Crystals that contain zirconium: density of states near the Fermi level and formation energy

Using GPAW at the r2SCAN level, the density of states near the Fermi level and formation energy were obtained for 19 crystals that contain zirconium. They are listed below.

```
crystal     structure  DOS within 0.2 eV of the Fermi level (states/eV per atom)  formation energy (eV/atom)
ZrTaW            Imma                                                      1.152                      -0.065
ZrTaV2Si4        Pmm2                                                      0.598                      -0.317
ZrTiSi3Ge          C2                                                      0.337                      -0.468
ZrHfSiGe         Pmmm                                                      0.350                      -0.537
ZrAlNi          P-62m                                                      0.457                      -0.687
Zr2HfMoSi4         Pm                                                      0.470                      -0.719
ZrNbIr2          Amm2                                                      0.581                      -0.753
ZrTiInC         P-6m2                                                      0.276                      -0.816
Zr2HfNbSi4         Pm                                                      0.383                      -0.852
Zr3Hf3C4         P3m1                                                      0.213                      -0.876
ZrHf5N2            C2                                                      0.640                      -1.031
ZrTiMo2N4        P4mm                                                      0.618                      -1.035
Zr3W2N5         P-6m2                                                      0.238                      -1.127
ZrNb2CN2         P3m1                                                      0.429                      -1.203
ZrNb3CN3         Amm2                                                      0.282                      -1.235
ZrTiN          Pmn2_1                                                      0.457                      -1.363
ZrTiN2           C2/m                                                      0.400                      -1.887
KZr2AlO6        Fm-3m                                                      0.437                      -2.416
ZrNbO4          P-4m2                                                      0.649                      -3.144
```

Across this table, the formation energy gives no clear guide to the density of states near the Fermi level. ZrTaW has the highest density of states near the Fermi level in the table (1.152 states/eV per atom) and Zr3Hf3C4 the lowest (0.213 states/eV per atom).